The maximum shift of a host atom and defect formation energy of 14 point defects in crystals that contain antimony were obtained from PET-OMat-S+D3(BJ) calculations run in UPET, and the results are tabulated here.

```
crystal      crystal structure                                                                                 defect  max. shift of a host atom (Å)  defect formation energy (eV)
Sb4Te5Se                  R-3m                                                      Sb interstitial, cell of 31 atoms                            0.4                         1.622
Li3Sb                 P6_3/mmc  Li vacancy (11-fold site), +2.4% biaxial strain in the (0001) plane, cell of 23 atoms                            0.2                         0.837
ScSb3Te2Se4                R3m                                                      Sb interstitial, cell of 31 atoms                            0.4                         1.872
Sb2Te2Se                    P1                                      Se-on-Sb antisite (site 1 of 4), cell of 30 atoms                            0.3                         1.143
Al3In2SbAs4                R3m                                                      Sb interstitial, cell of 31 atoms                            1.6                         3.128
In2BiSbTe6                   –                     In-on-Te antisite (next to 2 Bi and 1 In), sheet, cell of 20 atoms                            0.6                         0.993
Ga3SbAsP                  Imm2                                                      Sb interstitial, cell of 31 atoms                            1.3                         2.877
Sb2Te3                    R-3m                                             Te vacancy (6-fold site), cell of 34 atoms                            0.2                         1.467
BiSbTe3                 P2_1/m                                                    Bi-on-Sb antisite, cell of 30 atoms                            0.1                        -0.232
Sb2TeSe2                   R3m                                                      Sb interstitial, cell of 36 atoms                            0.8                         2.151
Bi2SbTe3                  P3m1                                             Bi vacancy (site 2 of 4), cell of 35 atoms                            0.2                         1.172
BiSb3Te3S3                  Cm                                                      Sb interstitial, cell of 31 atoms                            0.9                         1.694
NaSnSb                  P6_3mc                                                      Cu interstitial, cell of 25 atoms                            0.3                         0.660
Al2Ga2Sb3P                Amm2                                                      Li interstitial, cell of 33 atoms                            0.1                        -0.579
```

In most cases, a higher defect formation energy went with a larger maximum shift of a host atom. One counterexample was the Te vacancy in Sb2Te3, whose defect formation energy of 1.467 eV was higher than that of the In-on-Te antisite in In2BiSbTe6, at 0.993 eV. Its maximum shift of a host atom, 0.2 Å, was nevertheless smaller than the 0.6 Å found for the In-on-Te antisite in In2BiSbTe6.